### Calculated maximum zone-centre phonon frequency without LO shift, mean nearest-neighbour distance, minimum optical phonon frequency and density of crystals that contain rhodium

This table gives the maximum zone-centre phonon frequency without LO shift, mean nearest-neighbour distance, minimum optical phonon frequency and density of 10 crystals that contain rhodium. All values were calculated with PBEsol using the unnamed code.

| crystal | max. phonon at Γ, no LO shift (cm⁻¹) | mean nearest-neighbour distance (Å) | min. optical phonon at Γ (cm⁻¹) | density (g/cm³) |
|---|---|---|---|---|
| CrRh3 (Cu3Au type) | 236 | 2.6437 | 170.1 | 11.46 |
| RhO2 (rutile) | 738 | 1.9393 | 148.2 | 7.30 |
| AlRh2W (P4/mmm) | 345 | 2.6038 | 144.2 | 12.57 |
| ScRh3C (Pm-3m) | 443 | 2.1902 | 131.2 | 9.17 |
| RhRu11 (Amm2) | 272 | 2.6227 | 130.6 | 12.61 |
| CdRh2O4 (spinel) | 605 | 2.0596 | 118.0 | 7.56 |
| YRh3C (Pm-3m) | 373 | 2.2317 | 117.0 | 9.71 |
| Al3CuPtRh (P4mm) | 352 | 2.5849 | 82.8 | 9.09 |
| Cu2RhIr (P3m1) | 257 | 2.5682 | 81.6 | 13.67 |
| Al3Rh5 (Cmmm) | 378 | 2.5530 | -40.5 | 9.22 |

The mean nearest-neighbour distance and the maximum zone-centre phonon frequency without LO shift mostly move in opposite directions in this table: a larger mean nearest-neighbour distance usually goes with a lower maximum zone-centre phonon frequency without LO shift. This does not hold for AlRh2W and Cu2RhIr. Although the mean nearest-neighbour distance of AlRh2W is larger (2.6038 Å compared with 2.5682 Å), its maximum zone-centre phonon frequency without LO shift of 345 cm⁻¹ is higher than the 257 cm⁻¹ of Cu2RhIr. Negative entries in the phonon table stand for imaginary frequencies. Where one appears, I take it to mean that the structure is not stable as given.